### Computed density and mean nearest-neighbour distance of crystals that contain calcium

Below are 12 crystals that contain calcium with their density and mean nearest-neighbour distance. All values are calculated: WC, run in SIESTA 5.4.2.

| crystal | density (g/cm³) | mean nearest-neighbour distance (Å) |
|---|---|---|
| BaCaZr2O6 (Fm-3m) | 5.3 | 2.247 |
| CaLa2MnO6 (R-3) | 6.1 | 2.031 |
| Ca2Zn2SO3 (Pmm2) | 4.4 | 2.208 |
| CaO2 (C2/c) | 3.3 | 1.794 |
| CaZnAg (C2/m) | 5.6 | 2.766 |
| Ca2Si (Pnma) | 2.2 | 3.010 |
| CaFeO2 (P4/mmm) | 4.6 | 2.049 |
| BaCaO4 (Cmmm) | 4.7 | 1.862 |
| Ca3AsN (Pm-3m) | 3.3 | 2.551 |
| Sr2CaSe3 (P-3m1) | 4.4 | 3.030 |
| Ca3Ag3Sb2As (P-62m) | 6.1 | 2.882 |
| Ca6Sb2AsN (Fm-3m) | 3.6 | 2.661 |

The mean nearest-neighbour distance is largest for Sr2CaSe3, with 3.030 Å, and smallest for CaO2, with 1.794 Å. Sorting by density gives no clear order in the mean nearest-neighbour distance.